**Crystals of four elements compared by density, mean nearest-neighbour distance, maximum atomic spin moment and formation energy**

This table covers 6 crystals of four elements. Its columns give the density, mean nearest-neighbour distance, maximum atomic spin moment and formation energy, computed with PBE using the unnamed code.

| crystal | density (g/cm³) | mean nearest-neighbour distance (Å) | max. spin moment of an atom (μB) | formation energy (eV/atom) |
|---|---|---|---|---|
| FeCoNi4B6 (Cm) | 7.2 | 1.95 | 0.7 | -0.29 |
| La2FeSiO6 (P-1) | 6.5 | 1.96 | 3.3 | -2.70 |
| CsVAs2Te7 (C2) | 4.3 | 2.77 | 1.8 | -0.17 |
| Tl2FePb2O6 (I4/mmm) | 9.6 | 2.25 | 2.6 | -0.83 |
| In6CoCu2Pd3 (P2/m) | 8.3 | 2.70 | 0.6 | -0.24 |
| Gd2AlGaO6 (R-3) | 7.6 | 2.00 | 6.8 | -2.91 |

Now compare the maximum atomic spin moment with the formation energy. Crystals whose maximum atomic spin moment is larger mostly have a lower formation energy. This is a tendency, not a strict rule. Not every pair follows this. For CsVAs2Te7, the maximum atomic spin moment is 1.8 μB, above the 0.7 μB of FeCoNi4B6. But the formation energy of CsVAs2Te7 is -0.17 eV/atom, which is higher than the -0.29 eV/atom of FeCoNi4B6.

Measured volumes are usually a little smaller than those from PBE. So densities from PBE are slightly too low.